All values of change in volume per atom and distance to the site's neighbours in the table refer to 11 point defects in crystals that contain tin and were computed with SevenNet at the SevenNet-l3i5 level.

<table>
<tr><th>crystal</th><th>crystal structure</th><th>defect</th><th>change in volume (%)</th><th>mean distance to neighbours (Å)</th></tr>
<tr><td>VCo2Sn</td><td>Heusler</td><td>25% Al</td><td>-2.69</td><td>2.4621</td></tr>
<tr><td>Sn3N4</td><td>P6_3/m</td><td>Ge-doped, cell of 28 atoms</td><td>-2.49</td><td>1.8916</td></tr>
<tr><td>MgSnP2</td><td>P3m1</td><td>O-doped, cell of 36 atoms</td><td>-2.35</td><td>2.3739</td></tr>
<tr><td>CdAg2SnSe2S2</td><td>Fmm2</td><td>12.5% Zn</td><td>-0.96</td><td>2.4617</td></tr>
<tr><td>In2AuSn2</td><td>C222</td><td>8.33% As</td><td>-0.77</td><td>2.8302</td></tr>
<tr><td>Si2GeSn</td><td>P3m1</td><td>25% Mg</td><td>0.30</td><td>2.6068</td></tr>
<tr><td>SnPb3Se4</td><td>Pm-3m</td><td>25% Cl</td><td>0.49</td><td>3.0969</td></tr>
<tr><td>Sn2SeS</td><td>R-3m</td><td>25% Cl</td><td>0.56</td><td>3.0939</td></tr>
<tr><td>CdSnO3</td><td>R-3</td><td>F-doped, cell of 40 atoms</td><td>1.10</td><td>2.3108</td></tr>
<tr><td>GeSn</td><td>P3m1</td><td>Sb-doped, cell of 24 atoms</td><td>2.22</td><td>2.7281</td></tr>
<tr><td>SnSiO4</td><td>Cmmm</td><td>F-doped, cell of 24 atoms</td><td>2.60</td><td>1.9107</td></tr>
</table>

The distance to the site's neighbours is largest for SnPb3Se4 with 25% Cl (3.0969 Å) and smallest for Ge-doped Sn3N4 (1.8916 Å). No systematic connection between the distance to the site's neighbours and the change in volume per atom is apparent in these data. Ge-doped Sn3N4 and F-doped SnSiO4 are almost equal in distance to the site's neighbours, at 1.8916 Å and 1.9107 Å, but their changes in volume per atom of -2.49 % and 2.60 % are clearly distinct.